The electron affinity and ionisation energy of films that contain oxygen

Each row of the table is one of 14 films that contain oxygen. The electron affinity and ionisation energy are given for each. The calculations used HSE06 and were run in VASP. A note on structures. These were relaxed with PBEsol before the calculations here.

```
crystal	crystal structure	film	electron affinity (eV)	ionisation energy (eV)
InGaZnO4(11-20)	R3m	8.3 Å	4.20	7.197
TiO2(001)	Pbcn	12.2 Å	3.93	7.866
GeSnO4(100)	Cmmm	9.7 Å	6.85	8.864
GeO2(100)	P4_32_12	7.5 Å	4.48	8.956
LiAlO2(001)	P4_12_12	4.7 Å	2.16	7.181
Gd2O3(0001)	P-3m1	17.5 Å	1.69	6.951
GaPO4(100)	I-4	4.9 Å	4.60	9.452
HfTiO4(010)	P2_12_12	10.1 Å	3.39	7.803
CaTiO3(001)	Pnma	10.7 Å	2.86	7.175
MnWO4(001)	P2/c	5.0 Å	3.26	7.318
Al2O3(0001)	R-3c	10.8 Å	1.45	7.855
NaTaO3(001)	Pnma	5.5 Å	2.19	7.195
Li2O(311)	–	14 Å, Li at the surface	1.18	5.077
YCuO2(11-20)	R-3m	7.0 Å	1.54	4.832
```

Which crystal has the largest electron affinity? It is GeSnO4(100), at 6.85 eV. The smallest belongs to Li2O(311), at 1.18 eV. The electron affinity and the ionisation energy tend to rise together in this table. A crystal with a larger electron affinity will most often have a higher ionisation energy. A few may break the pattern. Not every pair follows the trend. For CaTiO3(001) the electron affinity is 2.86 eV and the ionisation energy is 7.175 eV. For Al2O3(0001) they are 1.45 eV and 7.855 eV. So CaTiO3(001) has the larger electron affinity, but its ionisation energy is lower.